The table lists density of states near the Fermi level, defect formation energy and outward shift of the neighbours for 10 point defects in crystals that contain hafnium, all calculated with r2SCAN in the unnamed plane-wave code.

```
crystal     crystal structure                                                       defect  DOS within 0.4 eV of the Fermi level (states/eV per atom)  defect formation energy (eV)  mean outward shift of neighbours (Å)
Hf2Ti3CN4                R-3m                   Ti vacancy (site 2 of 2), cell of 39 atoms                                                       0.35                          3.53                                 0.093
HfSnTe4                  Imma         Te vacancy (next to 1 Hf and 2 Sn), cell of 23 atoms                                                       0.34                          0.67                                 0.282
HfTa4C5                  R-3m                    C vacancy (site 1 of 3), cell of 39 atoms                                                       0.30                          1.51                                 0.053
ZrHf3Nb4N8              P-6m2                          Zr-on-Hf antisite, cell of 32 atoms                                                       0.36                         -0.11                                 0.021
ZrHfTiN3                 Imm2                    N vacancy (site 1 of 3), cell of 29 atoms                                                       0.39                          3.36                                 0.053
Zr2HfN3                    Cm                    N vacancy (site 6 of 6), cell of 35 atoms                                                       0.27                          3.68                                 0.032
ZrHfTaSe6                   –  Se vacancy (next to 2 Hf and 1 Ta), sheet, cell of 26 atoms                                                       0.42                          3.26                                 0.351
Hf2TiCN2               I4/mmm                            C-on-N antisite, cell of 30 atoms                                                       0.25                          1.59                                -0.018
Zr2HfTi3N6                 Cm                   Zr vacancy (site 2 of 2), cell of 35 atoms                                                       0.33                          2.34                                 0.043
Hf2CN                   P-3m1                            N-on-C antisite, cell of 36 atoms                                                       0.26                         -2.20                                 0.007
```

Where the outward shift of the neighbours was larger, the density of states near the Fermi level was mostly higher too. Against this tendency, the C vacancy in HfTa4C5 had a larger outward shift of the neighbours than the Zr-on-Hf antisite in ZrHf3Nb4N8 (0.053 Å and 0.021 Å) but a lower density of states near the Fermi level (0.30 states/eV per atom and 0.36 states/eV per atom). Another exception was found for the Te vacancy in HfSnTe4 and the N vacancy in ZrHfTiN3. The outward shift of the neighbours of the Te vacancy in HfSnTe4 was larger (0.282 Å against 0.053 Å for the N vacancy in ZrHfTiN3), but its density of states near the Fermi level of 0.34 states/eV per atom was lower than the 0.39 states/eV per atom of the N vacancy in ZrHfTiN3. The density of states near the Fermi level ranged from 0.25 states/eV per atom for the C-on-N antisite in Hf2TiCN2 to 0.42 states/eV per atom for the Se vacancy in ZrHfTaSe6. The defects are neutral, and their energies are for atoms exchanged with the pure elements.